### Point defects in crystals that contain barium, calculated maximum shift of a host atom and defect formation energy

This table gives 6 point defects in crystals that contain barium with their maximum shift of a host atom and defect formation energy, calculated in UPET with PET-OMat-S.

```
crystal      crystal structure                                                                    defect  max. shift of a host atom (Å)  defect formation energy (eV)
AcBa3                 P6_3/mmc                                              Ac vacancy, cell of 23 atoms                          0.046                          0.60
BaZrS3                    Pnma                                              Ba vacancy, cell of 39 atoms                          0.110                          6.45
Ba5Si3                  P4/ncc                               Si vacancy (next to 9 Ba), cell of 31 atoms                          0.180                          1.18
BaTiO3                    P4mm  Ti interstitial, −1% biaxial strain in the (001) plane, cell of 41 atoms                          0.606                          3.67
BaBr2                     Pnma                                         Ba interstitial, cell of 25 atoms                          1.255                          9.55
Ba3MgTaNbO9               P3m1                                         Ba interstitial, cell of 31 atoms                          1.568                          7.93
```

On the whole, defect formation energy follows maximum shift of a host atom: the larger the maximum shift of a host atom, the higher the defect formation energy, with exceptions. One exception: the maximum shift of a host atom of the Si vacancy in Ba5Si3 is larger than that of the Ba vacancy in BaZrS3, 0.180 Å against 0.110 Å, yet its defect formation energy, 1.18 eV, is lower than 6.45 eV. Of all entries, the Ba interstitial in Ba3MgTaNbO9 has the largest maximum shift of a host atom, 1.568 Å, and the Ac vacancy in AcBa3 the smallest maximum shift of a host atom, 0.046 Å.

All defects are neutral, with energies referred to atoms exchanged with the pure elements.